Please find below the density and volume per atom of 13 crystals of space group C2/c, which I calculated with PET-OMat-S+D3(BJ) in UPET 0.3.1. The column for mean atomic mass requires no calculation, since it follows from the formula.

| crystal | density (g/cm³) | volume per atom (Å³) | mean atomic mass (u) |
|---|---|---|---|
| Hg2P3Cl | 6.7 | 21.805 | 88.3 |
| TiIrBr6 | 5.7 | 26.308 | 89.9 |
| Sc2GaN3 | 5.2 | 10.754 | 33.6 |
| HfTiS4 | 4.9 | 19.910 | 59.1 |
| SbS2 | 4.5 | 22.715 | 62.0 |
| Sc2AlN3 | 4.3 | 10.337 | 26.5 |
| CBr4 | 3.7 | 29.961 | 66.3 |
| CaSi2O5 | 3.6 | 10.131 | 22.0 |
| VPO5 | 3.4 | 11.369 | 23.1 |
| SnCl4 | 3.2 | 27.346 | 52.1 |
| MgSiO3 | 3.1 | 10.863 | 20.1 |
| TiCl4 | 2.5 | 24.717 | 37.9 |
| FeC5O5 | 1.9 | 15.764 | 17.8 |

The mean atomic mass and the volume per atom tend to rise together: crystals with a higher mean atomic mass mostly show a larger volume per atom. For Hg2P3Cl and SnCl4 the tendency is reversed. The mean atomic mass is 88.3 u for Hg2P3Cl and 52.1 u for SnCl4, while the volume per atom is 21.805 Å³ and 27.346 Å³, so that the volume per atom of Hg2P3Cl is smaller despite its higher mean atomic mass. The tendency does not hold for Sc2AlN3 and FeC5O5 either. Of these two, Sc2AlN3 has the higher mean atomic mass (26.5 u versus 17.8 u), and yet its volume per atom of 10.337 Å³ is smaller than that of FeC5O5, which is 15.764 Å³. The mean volume per atom is 12.032 Å³ for the 4 crystals that contain oxygen, against 21.539 Å³ for the rest.